# Calculated minimum direct gap and volume per atom of crystals that contain iodine

The table lists the minimum direct gap and volume per atom of 10 crystals that contain iodine, which we calculate with PBEsol in VASP.

```
crystal,structure,minimum direct gap (eV),volume per atom (Å³)
KIF2,R-3m,2.70,23.3
CuAgI2,P-4m2,1.02,29.7
In2IBr,Amm2,0.88,32.6
Na6CdI8,Fm-3m,2.55,34.5
K2SeI3Br3,R3m,1.16,35.3
BaIF,half-Heusler,4.79,35.4
Cs2NaScI6,Fm-3m,2.23,41.6
Cs2Pb2I3Br3,Pmm2,1.36,44.8
NaTlPb2I6,P4/mmm,1.26,47.8
Cs2KSbI6,Fm-3m,2.33,49.0
```

BaIF gives the largest minimum direct gap, 4.79 eV. At the other end, In2IBr gives 0.88 eV. Comparing the volume per atom with the minimum direct gap, we see no consistent pattern.

Close values of the volume per atom (35.3 Å³ for K2SeI3Br3, 35.4 Å³ for BaIF) do not bring close values of the minimum direct gap, which are 1.16 eV and 4.79 eV. The 3 crystals that contain bromine have a mean minimum direct gap of 1.13 eV, and the others have one of 2.41 eV.